Calculated values of density of states near the Fermi level, mean nearest-neighbour distance and surface energy for films with (100) faces

We calculated the density of states near the Fermi level, mean nearest-neighbour distance and surface energy of 12 films with (100) faces with PBEsol, using the unnamed code, and collect the results in the table below.

| crystal | crystal structure | film | DOS within 0.2 eV of the Fermi level (states/eV per atom) | mean nearest-neighbour distance (Å) | surface energy (J/m²) |
|---|---|---|---|---|---|
| RuWN(100) | P4/nmm | 4.2 Å | 0.646 | 1.99 | 2.45 |
| Ni3Sn2(100) | Pnma | 3.5 Å | 0.769 | 2.49 | 1.50 |
| Sr2FeClO3(100) | P4/nmm | 5.8 Å | 0.198 | 2.21 | 0.90 |
| MnCo2WP2(100) | Pmn2_1 | 7.1 Å | 0.904 | 2.25 | 2.65 |
| CuAsS(100) | Pnma | 22.5 Å | 0.064 | 2.25 | 0.49 |
| BaSi(100) | Cmcm | 9.9 Å | 0.731 | 2.84 | 0.84 |
| InNiAg(100) | I4mm | 6.3 Å | 0.600 | 2.58 | 1.17 |
| TaNb3S8(100) | Cmmm | 12.7 Å | 0.555 | 2.37 | 0.49 |
| ZrTiN(100) | Cmmm | 6.9 Å | 0.707 | 2.10 | 2.17 |
| Ni2SiGe(100) | P2_1 | 9.2 Å | 0.373 | 2.33 | 0.76 |
| AgAu3(100) | I4/mmm | 6.1 Å | 0.274 | 2.83 | 1.20 |
| NiGe(100) | Pnma | 5.3 Å | 0.629 | 2.33 | 1.89 |

A higher density of states near the Fermi level is, for most of the crystals, accompanied by a higher surface energy. Comparing Ni3Sn2(100) and RuWN(100) shows a deviation from this behaviour, since Ni3Sn2(100) combines a higher density of states near the Fermi level (0.769 states/eV per atom against 0.646 states/eV per atom) with a surface energy that is lower (1.50 J/m² against 2.45 J/m²). A similar inversion also appears for BaSi(100) relative to AgAu3(100): its density of states near the Fermi level is higher (0.731 states/eV per atom against 0.274 states/eV per atom), while its surface energy of 0.84 J/m² is lower than the value of 1.20 J/m² obtained for AgAu3(100). With a density of states near the Fermi level of 0.904 states/eV per atom, MnCo2WP2(100) stands at the upper end of the range, while CuAsS(100), at 0.064 states/eV per atom, marks the lower end.